For 10 crystals that contain bromine, the table gives the band gaps. These are calculated values, obtained with r2SCAN+rVV10 in VASP 6.6.1. We did not relax the structures with the same method: that step had already been done with r2SCAN+D3(BJ). Note the difference in origin: the mean atomic mass follows from the formula, while the other values were calculated.

```
crystal      structure  mean atomic mass (u)  band gap (eV)
SrSnBr4         P4/nmm                  87.7           2.84
NbAlAs2Br2        P2/m                  71.6           0.00
CaHfBr6           Pmma                  87.2           1.43
SrCaBr4         P4/nmm                  74.6           3.58
TeBr              C2/m                 103.8           0.94
Rb2SeBr3Cl3       R-3m                  66.2           2.25
HgBr2           Cmc2_1                 120.1           2.59
Cu2SeBr2          Pmmm                  73.2           0.00
HgBr            I4/mmm                 140.2           2.18
K2SeBr3Cl3        R-3m                  55.9           2.17
```

A similar mean atomic mass does not guarantee a similar band gap. SrCaBr4 has 74.6 u and Cu2SeBr2 has 73.2 u, but their band gaps are 3.58 eV and 0.00 eV. We find no clear connection between the mean atomic mass and the band gap of these crystals.